Carbon interstitials in crystals that contain silicon and their density of states near the Fermi level and defect formation energy

This covers 19 carbon interstitials in crystals that contain silicon. For each one the table gives density of states near the Fermi level and defect formation energy, calculated with PBEsol in GPAW 26.7.0.

<table>
<tr><th>crystal</th><th>crystal structure</th><th>defect</th><th>DOS within 0.4 eV of the Fermi level (states/eV per atom)</th><th>defect formation energy (eV)</th></tr>
<tr><td>WSi2</td><td>Immm</td><td>C interstitial, −0.5% biaxial strain in the (100) plane, cell of 28 atoms</td><td>0.16</td><td>4.73</td></tr>
<tr><td>MoSi2</td><td>I4/mmm</td><td>C interstitial, cell of 28 atoms</td><td>0.18</td><td>4.31</td></tr>
<tr><td>CoNiSi4</td><td>Pmmn</td><td>C interstitial, cell of 25 atoms</td><td>0.23</td><td>4.09</td></tr>
<tr><td>NiSi2</td><td>fluorite</td><td>C interstitial, cell of 25 atoms</td><td>0.27</td><td>3.86</td></tr>
<tr><td>TaSi2</td><td>P6_222</td><td>C interstitial, cell of 28 atoms</td><td>0.29</td><td>3.57</td></tr>
<tr><td>NiSi</td><td>P2_13</td><td>C interstitial, cell of 33 atoms</td><td>0.33</td><td>3.45</td></tr>
<tr><td>YNbSi4</td><td>Amm2</td><td>C interstitial, cell of 31 atoms</td><td>0.37</td><td>2.76</td></tr>
<tr><td>HfSi2</td><td>Cmcm</td><td>C interstitial, cell of 31 atoms</td><td>0.29</td><td>2.71</td></tr>
<tr><td>Si2GeSnC2</td><td>I-4m2</td><td>C interstitial, cell of 55 atoms</td><td>0.15</td><td>2.40</td></tr>
<tr><td>Si</td><td>I4_1/amd</td><td>C interstitial, cell of 33 atoms</td><td>0.37</td><td>2.13</td></tr>
<tr><td>CaSi2</td><td>CdI2 type</td><td>C interstitial, cell of 28 atoms</td><td>0.23</td><td>1.91</td></tr>
<tr><td>Si4Ge3Sn2C3</td><td>Pmm2</td><td>C interstitial, cell of 25 atoms</td><td>0.07</td><td>1.76</td></tr>
<tr><td>Si3Ge2C</td><td>Imm2</td><td>C interstitial, cell of 31 atoms</td><td>0.13</td><td>1.75</td></tr>
<tr><td>HfTi3Be4Si4</td><td>P2/m</td><td>C interstitial, cell of 25 atoms</td><td>0.28</td><td>1.62</td></tr>
<tr><td>WMoSiC</td><td>P3m1</td><td>C interstitial, cell of 37 atoms</td><td>0.40</td><td>1.58</td></tr>
<tr><td>Si5C</td><td>Imm2</td><td>C interstitial, cell of 31 atoms</td><td>0.13</td><td>1.31</td></tr>
<tr><td>ScNbSi4</td><td>I4/mmm</td><td>C interstitial, cell of 25 atoms</td><td>0.46</td><td>1.19</td></tr>
<tr><td>Si3C</td><td>P-4m2</td><td>C interstitial, cell of 33 atoms</td><td>0.17</td><td>0.26</td></tr>
<tr><td>Ti2SiGe</td><td>P-6m2</td><td>C interstitial, cell of 37 atoms</td><td>0.61</td><td>0.05</td></tr>
</table>

Of all these crystals, the C interstitial in Ti2SiGe has the highest density of states near the Fermi level and the C interstitial in Si4Ge3Sn2C3 the lowest. The values are 0.61 states/eV per atom and 0.07 states/eV per atom. In this set, density of states near the Fermi level and defect formation energy look unrelated. I split the table. The 6 crystals that contain carbon average 0.18 states/eV per atom in density of states near the Fermi level. The remaining ones average 0.31 states/eV per atom. All defects here are neutral, and the energies refer to exchange of atoms with the pure elements.